The following table gives calculated values of formation energy and lattice parameter a for 19 crystals of space group R3. The calculations were carried out in SIESTA at the vdW-DF-cx level.

| crystal | formation energy (eV/atom) | a (Å) |
|---|---|---|
| Al3GaO6 | −2.900 | 4.872 |
| Al2GaInO6 | −2.474 | 5.087 |
| Li2TiWO6 | −2.689 | 5.097 |
| ScAl2InO6 | −2.942 | 5.098 |
| TiGa3O6 | −2.203 | 5.111 |
| Li2HfWO6 | −2.784 | 5.199 |
| Sc2GaInO6 | −2.882 | 5.331 |
| GaIn3O6 | −1.735 | 5.443 |
| InCuSn2O6 | −1.443 | 5.497 |
| TiIn3O6 | −2.016 | 5.526 |
| Sc2Br3F3 | −3.158 | 6.141 |
| GaAsP2S6 | −0.378 | 6.326 |
| Sc2GaInS6 | −1.479 | 6.449 |
| Co4SiGe3 | −0.309 | 6.465 |
| GaIn3S6 | −0.682 | 6.544 |
| Ag3SCl | −0.244 | 6.634 |
| Ag3SBr | −0.235 | 6.774 |
| Sc2GaInSe6 | −1.113 | 6.776 |
| GaIn3Se6 | −0.497 | 6.894 |

The formation energy of Ag3SBr, −0.235 eV/atom, is the highest in the set, whereas that of Sc2Br3F3, −3.158 eV/atom, is the lowest. Crystals with a larger lattice parameter a tend to have a higher formation energy as well, although the trend is not strict. An exception to the trend appears when Sc2Br3F3 is compared with Al2GaInO6. The lattice parameter a of Sc2Br3F3, 6.141 Å, is larger than that of Al2GaInO6, 5.087 Å, and still its formation energy is lower, −3.158 eV/atom against −2.474 eV/atom. The formation energy increases steadily along GaIn3O6 −1.735 eV/atom, GaIn3S6 −0.682 eV/atom, GaIn3Se6 −0.497 eV/atom, a series in which one element descends through its group while the rest of the formula is kept.